Table of computed work function and energy above the bulk for sheets that contain tellurium

We compute the work function and energy above the bulk of 8 sheets that contain tellurium with rev-vdW-DF2, using VASP, and collect the results in the table below.

\begin{tabular}{lrrr}
\hline
crystal & form & work function (eV) & energy above the bulk (J/m²) \\
\hline
Ga2TeSe2 & 3 layers & 5.459 & 0.298 \\
In2Te3 & 2 layers & 5.421 & 0.409 \\
CrTe2 & 4 layers & 5.298 & 0.581 \\
VMoTe4 & 2 layers & 5.167 & 0.437 \\
Ti2PTe2 & 2 layers & 5.146 & 0.395 \\
CoTe2 & single layer & 5.115 & 0.719 \\
TiPbTe3 & single layer & 5.104 & 0.389 \\
HfTaTe4 & 4 layers & 4.706 & 0.390 \\
\hline
\end{tabular}

The highest energy above the bulk belongs to CoTe2 (0.719 J/m²) and the lowest energy above the bulk to Ga2TeSe2 (0.298 J/m²). In this set, the work function does not follow the energy above the bulk in any evident way.